For 11 crystals of space group R3m that contain sulfur, we calculated Debye temperature and density with PBE in the unnamed code. The results are in the table.

| crystal | elastic Debye temperature (K) | density (g/cm³) |
|---|---|---|
| NaZrS2 | 352.5 | 3.65 |
| MgZn4S5 | 344.9 | 3.57 |
| Zr4SeS7 | 298.3 | 3.80 |
| CdZnS2 | 269.5 | 4.37 |
| Sn4SeS7 | 266.0 | 4.32 |
| Hf4SeS7 | 252.3 | 5.92 |
| NbCu3Se3S | 250.0 | 5.02 |
| Sn4Se7S | 210.2 | 5.29 |
| ZnCd3Se3S | 208.0 | 5.14 |
| ZnPbSeS | 175.7 | 5.99 |
| Sn4Te3S5 | 157.2 | 4.95 |

The Debye temperature is highest for NaZrS2, with 352.5 K, and lowest for Sn4Te3S5, with 157.2 K. Where the Debye temperature is higher, the density is usually lower. Not all crystals follow this. Hf4SeS7 has a higher Debye temperature than Sn4Te3S5, 252.3 K against 157.2 K. Its density, 5.92 g/cm³, is still higher than the 4.95 g/cm³ of Sn4Te3S5. Crystals that contain tin (3 of them) average 211.1 K in Debye temperature, the rest 268.9 K.